Calculated mean nearest-neighbour distance and band gap of crystals that contain fluorine

Listed below are 6 crystals that contain fluorine with their mean nearest-neighbour distance and band gap. These are calculated values, obtained with mBEEF in VASP.

| crystal | mean nearest-neighbour distance (Å) | band gap (eV) |
|---|---|---|
| Ba4ClF7 (Pm) | 2.6284 | 6.9 |
| InSbF6 (R-3) | 2.0276 | 3.8 |
| InPF6 (R-3) | 1.7881 | 5.3 |
| Mg4ClF7 (Pm) | 2.0315 | 5.4 |
| InAsF6 (R-3) | 1.9016 | 4.0 |
| Ca4ClF7 (Pm) | 2.3290 | 6.8 |

The mean nearest-neighbour distance ranges from 1.7881 Å for InPF6 to 2.6284 Å for Ba4ClF7. There is a general tendency for the band gap to be larger where the mean nearest-neighbour distance is larger. This does not hold for InSbF6 and InPF6. The mean nearest-neighbour distance of InSbF6 is larger, at 2.0276 Å against 1.7881 Å, but its band gap is smaller, at 3.8 eV against 5.3 eV. Down the group, the mean nearest-neighbour distance becomes larger at each step, as the series InPF6 1.7881 Å, InAsF6 1.9016 Å, InSbF6 2.0276 Å shows. InSbF6 and Mg4ClF7 have nearly the same mean nearest-neighbour distance (2.0276 Å and 2.0315 Å) but clearly different values of band gap (3.8 eV and 5.4 eV).